Table of density and volume per atom for elemental crystals

The table lists the density and volume per atom of 8 elemental crystals, as calculated with PBEsol in VASP.

```
crystal  structure  density (g/cm³)  volume per atom (Å³)
Sn            C2/m             7.58                  26.0
Mo           Pm-3m             9.35                  17.0
Ba        I4_1/amd             4.11                  55.5
Sb            Fmmm             7.80                  25.9
Be          P3_121             1.92                   7.8
Gd             fcc             8.57                  30.4
Tc             bcc            11.39                  14.1
Ge          P2_1/m             5.29                  22.8
```

Of all crystals listed, Tc has the highest density (11.39 g/cm³), while Be has the lowest (1.92 g/cm³). No clear connection between the volume per atom and the density can be seen among these crystals. Dividing the mean atomic mass, in u, by the volume per atom, in Å³, and multiplying by 1.6605 yields the density in g/cm³.